This section reports electron affinity, band gap and ionisation energy of 16 films with (010) faces, computed with PBEsol in GPAW. The input structures were relaxed with PBE prior to this work.

| crystal | crystal structure | film | electron affinity (eV) | band gap (eV) | ionisation energy (eV) |
|---|---|---|---|---|---|
| SiO2(010) | Pna2_1 | 7.1 Å | 4.00 | 3.838 | 7.84 |
| TeO2(010) | P2_12_12_1 | 7.7 Å | 2.53 | 2.853 | 5.39 |
| HfSnO4(010) | P2_1/m | 7.0 Å | 4.45 | 2.770 | 7.22 |
| SiGeO4(010) | P2_1/c | 6.6 Å | 5.60 | 2.706 | 8.31 |
| ZrHfO4(010) | Pmmn | 5.4 Å | 2.35 | 2.567 | 4.92 |
| MgV2O6(010) | C2/m | 3.5 Å | 4.98 | 2.325 | 7.30 |
| GaAlN2(010) | Pmc2_1 | 5.5 Å | 3.60 | 2.177 | 5.78 |
| Zr2HfO6(010) | – | 8 Å, Hf at the surface | 1.85 | 2.146 | 4.00 |
| AlBN2(010) | Cm | 6.7 Å | 3.09 | 1.926 | 5.01 |
| TiGeO4(010) | Cmmm | 6.5 Å | 6.24 | 1.634 | 7.88 |
| Cd4Te3Se(010) | Cm | 9.2 Å | 4.04 | 1.500 | 5.54 |
| YScInN3(010) | – | 7 Å, Y at the surface | 2.83 | 1.146 | 3.98 |
| La2YSc3In3N9(010) | – | 7 Å, La at the surface | 2.29 | 1.138 | 3.43 |
| Cd3TeSeS(010) | Imm2 | 8.9 Å | 4.37 | 1.098 | 5.47 |
| Ge2Sb2Te5(010) | Cm | 6.1 Å | 3.77 | 0.738 | 4.50 |
| Al2GaInP4(010) | Cm | 6.0 Å | 4.92 | 0.509 | 5.43 |

SiGeO4(010) has the highest ionisation energy in this set (8.31 eV). The lowest value is that of La2YSc3In3N9(010) (3.43 eV). A larger electron affinity mostly goes with a higher ionisation energy in this set. The tendency does not hold for Al2GaInP4(010) compared with SiO2(010). With a larger electron affinity (4.92 eV, against 4.00 eV for SiO2(010)), Al2GaInP4(010) has a lower ionisation energy, 5.43 eV against 7.84 eV.